# Calculated Fermi velocity and density of states near the Fermi level of crystals that contain tantalum

For 13 crystals that contain tantalum, the table gives the Fermi velocity and density of states near the Fermi level as calculated with WC in FLEUR MaX-R8.1. We relax the crystal structures with r2SCAN before these calculations. Unlike the other values, the mean atomic mass follows directly from the formula.

| crystal | mean Fermi velocity (×10⁵ m/s) | mean atomic mass (u) | DOS within 0.2 eV of the Fermi level (states/eV per atom) |
|---|---|---|---|
| Hf2TaC (Imm2) | 2.795 | 137.5 | 0.78 |
| HfTaC (P3m1) | 3.018 | 123.8 | 0.94 |
| TaMoSiC (R3m) | 3.755 | 79.2 | 0.81 |
| TaPt (Pmma) | 3.977 | 188.0 | 0.80 |
| TaNi3 (I4/mmm) | 4.373 | 89.3 | 0.38 |
| Ta2C (CdI2 type) | 4.430 | 124.6 | 0.24 |
| ZrTaSiGe (Pmmm) | 5.843 | 93.2 | 0.50 |
| TaAu3 (P4/mmm) | 6.539 | 193.0 | 0.54 |
| TaP (rock salt) | 7.107 | 106.0 | 0.70 |
| TaW2Mo (Pmmm) | 7.506 | 161.1 | 0.41 |
| HfTaC2 (P4/mmm) | 7.918 | 95.9 | 0.27 |
| TaNbC2 (P4/mmm) | 8.581 | 74.5 | 0.34 |
| TaB2 (P6/mmm) | 8.729 | 67.5 | 0.34 |

For Fermi velocity, the values run between 2.795 ×10⁵ m/s for Hf2TaC and 8.729 ×10⁵ m/s for TaB2. The table shows a tendency for Fermi velocity to fall where density of states near the Fermi level rises. One departure is seen for TaP, whose density of states near the Fermi level of 0.70 states/eV per atom is higher than the 0.38 states/eV per atom of TaNi3, while its Fermi velocity of 7.107 ×10⁵ m/s is higher than the 4.373 ×10⁵ m/s of TaNi3.